### Computed density, formation energy and mean nearest-neighbour distance for a set of crystals that contain silicon

The table below lists the density, formation energy and mean nearest-neighbour distance of 12 crystals that contain silicon, all calculated with PBEsol in VASP. A word of caution: calculations like these say nothing about whether every crystal here can be made, and some of them are known only on paper.

```
crystal                    density (g/cm³)  formation energy (eV/atom)  mean nearest-neighbour distance (Å)
Hf3Si3N8 (R3)                        7.569                     -1.3025                                1.803
Mg3SiS (Imma)                        2.077                     -0.4578                                2.539
ZrTaMoSi6 (P2)                       6.810                     -0.5847                                2.557
WSi3O8 (C2)                          3.342                     -2.4714                                1.644
CoPdRuSi6 (I4mm)                     5.618                     -0.4185                                2.361
Pd2Si (antifluorite)                 8.837                     -0.6612                                2.450
Fe2SiGe (P-6m2)                      6.706                     -0.3200                                2.377
Mg2SiS4 (spinel)                     2.621                     -1.0500                                2.271
Sr2CdSi2O7 (P-42_1m)                 4.274                     -2.7625                                1.826
HfSiSn2O8 (Cmmm)                     7.149                     -2.4115                                1.915
Ni2Si (Pnma)                         7.585                     -0.6301                                2.302
SrSiO3 (cubic perovskite)            5.554                     -2.9151                                1.980
```

Of all the crystals in the table, ZrTaMoSi6 has the largest mean nearest-neighbour distance, at 2.557 Å, and WSi3O8 the smallest mean nearest-neighbour distance, at 1.644 Å. If you sort the table by mean nearest-neighbour distance, you will find that a larger mean nearest-neighbour distance generally means a higher formation energy. One exception is worth pointing out: ZrTaMoSi6 has a larger mean nearest-neighbour distance than Fe2SiGe (2.557 Å against 2.377 Å), but its formation energy is lower, -0.5847 eV/atom compared with -0.3200 eV/atom. Comparing SrSiO3 with Hf3Si3N8 gives another counterexample. The mean nearest-neighbour distance of SrSiO3, at 1.980 Å, is larger than the 1.803 Å of Hf3Si3N8, whereas its formation energy, at -2.9151 eV/atom, is lower than the -1.3025 eV/atom found for Hf3Si3N8. In mean nearest-neighbour distance, Hf3Si3N8 and Sr2CdSi2O7 hardly differ (1.803 Å and 1.826 Å). In formation energy, on the other hand, they are clearly different (-1.3025 eV/atom and -2.7625 eV/atom).